# Arsenic vacancies in crystals that contain arsenic and their outward shift of the neighbours and maximum shift of a host atom

The table below lists 8 arsenic vacancies in crystals that contain arsenic with their outward shift of the neighbours and maximum shift of a host atom. All values were calculated with r2SCAN in the unnamed plane-wave code.

```json
[
  {"crystal": "BAs", "crystal structure": "zinc blende", "defect": "As vacancy, cell of 53 atoms", "mean outward shift of neighbours (Å)": 0.1, "max. shift of a host atom (Å)": 0.13},
  {"crystal": "K2GeAs2", "crystal structure": "Ibam", "defect": "As vacancy, cell of 29 atoms", "mean outward shift of neighbours (Å)": -0.1, "max. shift of a host atom (Å)": 0.31},
  {"crystal": "Al2Ga2SbAs3", "crystal structure": "Amm2", "defect": "As vacancy (site 2 of 2), cell of 47 atoms", "mean outward shift of neighbours (Å)": -0.2, "max. shift of a host atom (Å)": 0.58},
  {"crystal": "Ga3In3SbAs5", "crystal structure": "P3m1", "defect": "As vacancy (site 2 of 5), cell of 47 atoms", "mean outward shift of neighbours (Å)": -0.3, "max. shift of a host atom (Å)": 0.61},
  {"crystal": "AlIn6As7", "crystal structure": "Cm", "defect": "As vacancy (site 2 of 7), cell of 27 atoms", "mean outward shift of neighbours (Å)": -0.2, "max. shift of a host atom (Å)": 0.64},
  {"crystal": "Ga2In3As5", "crystal structure": "Imm2", "defect": "As vacancy (next to 3 Ga and 1 In), cell of 29 atoms", "mean outward shift of neighbours (Å)": -0.1, "max. shift of a host atom (Å)": 0.93},
  {"crystal": "Tl3AsSe3", "crystal structure": "R3m", "defect": "As vacancy, cell of 27 atoms", "mean outward shift of neighbours (Å)": -0.7, "max. shift of a host atom (Å)": 2.09},
  {"crystal": "Ga4BSb2As3", "crystal structure": "R3m", "defect": "As vacancy (site 1 of 3), cell of 39 atoms", "mean outward shift of neighbours (Å)": -0.6, "max. shift of a host atom (Å)": 2.51}
]
```

Crystals with a larger outward shift of the neighbours tend to have a smaller maximum shift of a host atom, though not in every case. Not every pair follows this. For the As vacancy in Ga2In3As5 the outward shift of the neighbours is -0.1 Å and the maximum shift of a host atom is 0.93 Å. For the As vacancy in Al2Ga2SbAs3 they are -0.2 Å and 0.58 Å. So the larger outward shift of the neighbours here comes with the larger maximum shift of a host atom. The As vacancy in BAs comes out on top in outward shift of the neighbours, at 0.1 Å, while the As vacancy in Tl3AsSe3 sits at the bottom with -0.7 Å.